We collect here the formation energy, Young's modulus and Poisson's ratio of 12 crystals that contain titanium. Each value was computed with MACE-MPA-0 using MACE 0.3.16.

| crystal | structure | formation energy (eV/atom) | Young's modulus (GPa) | Poisson's ratio |
|---|---|---|---|---|
| Ti2CoCu | P4/mmm | -0.2051 | 60.1 | 0.4244 |
| La2TiSnO6 | R-3 | -2.9523 | 66.3 | 0.3868 |
| Y2Ti4AgAuO12 | Pm | -2.7769 | 85.8 | 0.3871 |
| TiIrRuW | P4mm | -0.2216 | 155.5 | 0.3806 |
| TiAl4Mo | Amm2 | -0.3099 | 157.0 | 0.3138 |
| MgTiO3 | R3c | -3.0917 | 195.3 | 0.2901 |
| TiAl6W | C2/m | -0.2981 | 234.8 | 0.2351 |
| Ti2N | rutile | -1.3503 | 288.6 | 0.2665 |
| Ti2Nb3N5 | R-3m | -1.2995 | 318.4 | 0.3190 |
| TiRu2W | P4/mmm | -0.2942 | 320.4 | 0.3088 |
| TiWSi4 | F222 | -0.4539 | 353.0 | 0.2263 |
| TiSiO4 | I4_1md | -2.9211 | 354.3 | 0.2582 |

Ti2CoCu shows the highest formation energy in the table, with -0.2051 eV/atom. MgTiO3 lies at the other end, with -3.0917 eV/atom. No systematic trend links the formation energy to the Poisson's ratio in this set. A similar formation energy does not imply a similar Poisson's ratio. La2TiSnO6 and TiSiO4 have formation energies of -2.9523 eV/atom and -2.9211 eV/atom but Poisson's ratios of 0.3868 and 0.2582.